# Results for films with (010) faces that contain oxygen: electron affinity, surface energy and ionisation energy

I used VASP 6.6.1 with PBE to calculate the electron affinity, surface energy and ionisation energy for 11 films with (010) faces that contain oxygen. The table gives the values I obtained.

```
crystal	crystal structure	film	electron affinity (eV)	surface energy (J/m²)	ionisation energy (eV)
Ba2TaBiO6(010)	C2/m	6.1 Å	2.3	0.46	5.200
Li2CuO2(010)	Immm	3.7 Å	2.8	0.57	3.205
LaInCu2O4(010)	C2/m	9.1 Å	2.8	0.57	3.990
Ta2O5(010)	Pmmn	19.7 Å	4.5	0.60	5.594
LaTaO4(010)	Cmc2_1	15.0 Å	2.8	0.67	6.121
Sc2TaNbO8(010)	Cmmm	3.5 Å	4.2	0.86	6.385
HfTiO4(010)	P2_1/m	5.5 Å	3.7	0.91	7.301
AlGaCu2O4(010)	C2/m	4.4 Å	4.0	1.13	4.754
Al2CO(010)	Ima2	7.8 Å	3.6	1.30	4.187
SiO2(010)	Cc	13.2 Å	5.0	1.77	6.562
MgZn3O4(010)	Amm2	11.9 Å	5.8	2.55	5.889
```

At the top of the range for surface energy is MgZn3O4(010) with 2.55 J/m², and at the bottom is Ba2TaBiO6(010) with 0.46 J/m². When I compared the surface energy with the electron affinity, a higher surface energy was most of the time linked to a larger electron affinity. An example that breaks the pattern is Al2CO(010) compared with Ta2O5(010). Its surface energy (1.30 J/m²) is higher than that of Ta2O5(010) (0.60 J/m²), and still its electron affinity (3.6 eV) is smaller than the 4.5 eV of Ta2O5(010). If I only take the 4 crystals that contain tantalum, the mean surface energy is 0.65 J/m². The other crystals give a mean of 1.26 J/m².